Below are change in volume per atom and distance to the site's neighbours for 9 point defects in crystals that contain selenium. Every value comes from SevenNet-l3i5+D3(BJ) calculations done in SevenNet.

```
crystal   crystal structure                                                              defect  change in volume (%)  mean distance to neighbours (Å)
ZrSn3Se8              P-3m1                                                             12.5% I                   6.6                           3.0494
Mo2TeSe3             Pmn2_1                                          Sb-doped, cell of 24 atoms                   4.3                           2.7978
Sn3Se4S2               P3m1                                                            6.25% Bi                   2.6                           2.8380
GaInSe2               P-6m2                                          Pb-doped, cell of 32 atoms                   1.8                           2.7906
Se                   P3_221                                           I-doped, cell of 27 atoms                   1.1                           3.0071
Ga4Se3S                P3m1  Bi-doped, +2% biaxial strain in the (0001) plane, cell of 32 atoms                   0.5                           2.6800
InSe                  P-6m2                                                            6.25% Re                  -1.1                           2.4550
FeSe2                  Pnnm                                           S-doped, cell of 24 atoms                  -1.2                           2.3119
Cd2TeSe                P3m1                                           P-doped, cell of 36 atoms                  -1.5                           2.5063
```

- Set side by side, distance to the site's neighbours and change in volume per atom mostly move in the same direction, a larger distance to the site's neighbours going with a larger change in volume per atom.
- Not every pair follows the tendency. The distance to the site's neighbours of I-doped Se is larger than that of Sb-doped Mo2TeSe3 (3.0071 Å versus 2.7978 Å), while its change in volume per atom of 1.1 % is smaller than the 4.3 % of Sb-doped Mo2TeSe3.
- The largest change in volume per atom in the table belongs to ZrSn3Se8 with 12.5% I (6.6 %), the smallest change in volume per atom to P-doped Cd2TeSe (-1.5 %).